We computed the shear modulus, Debye temperature and mean nearest-neighbour distance of 10 crystals that contain oxygen with SevenNet-0 in SevenNet 0.13.0. The values are listed below. Unlike the other columns, the mean atomic mass does not come from the calculations but simply from the formula.

```
crystal    structure  mean atomic mass (u)  shear modulus (GPa)  elastic Debye temperature (K)  mean nearest-neighbour distance (Å)
PbSO4         Pmn2_1                 50.54                16.86                         236.06                                 1.66
SnSiO4            Pc                 35.13                16.18                         281.03                                 1.74
LuGaAg2O4       C2/m                 65.55                32.94                         287.67                                 2.08
Ba2TeO5         C2/c                 60.28                30.54                         294.58                                 2.13
LiGa2AgO4       P3m1                 39.78                23.06                         303.47                                 1.91
V3MoO8            Cm                 31.40                31.28                         397.43                                 1.89
HfVO4             Pc                 48.90                63.32                         440.83                                 1.94
LaYAl2O6       P-3m1                 37.78                50.58                         460.73                                 1.96
TiNbV2O8        Immm                 30.89                59.12                         538.15                                 1.98
YAlO3            R32                 32.78                73.52                         582.86                                 2.03
```

- Among the crystals in the table, YAlO3 has the highest shear modulus (73.52 GPa) and SnSiO4 has the lowest shear modulus (16.18 GPa).
- In most cases, a higher Debye temperature goes together with a higher shear modulus.
- LiGa2AgO4 is an exception to this trend: its Debye temperature is higher than that of LuGaAg2O4 (303.47 K against 287.67 K), yet its shear modulus is lower (23.06 GPa against 32.94 GPa).